**Table of maximum atomic spin moment and gap between filled and empty levels for point defects in crystals that contain chlorine**

For each of 13 point defects in crystals that contain chlorine, the table shows the maximum atomic spin moment and gap between filled and empty levels. These figures were computed with r2SCAN+D3(BJ), using GPAW 26.7.0.

| crystal | crystal structure | defect | max. spin moment of an atom (μB) | gap between filled and empty levels (eV) |
|---|---|---|---|---|
| ZrNCl | R-3m | S-doped, cell of 24 atoms | 0.18 | 0.00 |
| BiClO | P4/nmm | Cl vacancy, cell of 23 atoms | 0.05 | 0.00 |
| BiTeCl | P6_3mc | Se-doped, cell of 24 atoms | 0.17 | 0.00 |
| CsCl | Cmmm | 25% S, −3% biaxial strain in the (110) plane | 0.46 | 0.16 |
| ZnCd2Cl6 | P-3m1 | 12.5% Ga | 0.37 | 0.22 |
| CuBiSCl2 | Cmcm | 16.7% Zr | 0.56 | 0.34 |
| SbI3Cl8 | P-1 | 16.7% Se | 0.18 | 0.37 |
| MgZnCl4 | P-4m2 | Au-doped, cell of 24 atoms | 0.45 | 0.37 |
| Zn3CdCl8 | R-3m | Cl vacancy (next to 1 Cd and 2 Zn), cell of 23 atoms | 0.22 | 0.39 |
| BiSCl | Pnma | Bi vacancy, cell of 23 atoms | 0.15 | 0.58 |
| TaI2Cl2 | Immm | I vacancy (site 2 of 2), cell of 29 atoms | 0.24 | 0.59 |
| Mg3ICl5 | P31m | Cl interstitial, cell of 28 atoms | 0.27 | 1.04 |
| BeCl2 | Ibam | 12.5% Se | 0.38 | 1.43 |

The maximum atomic spin moment and the gap between filled and empty levels show no clear relation in this table.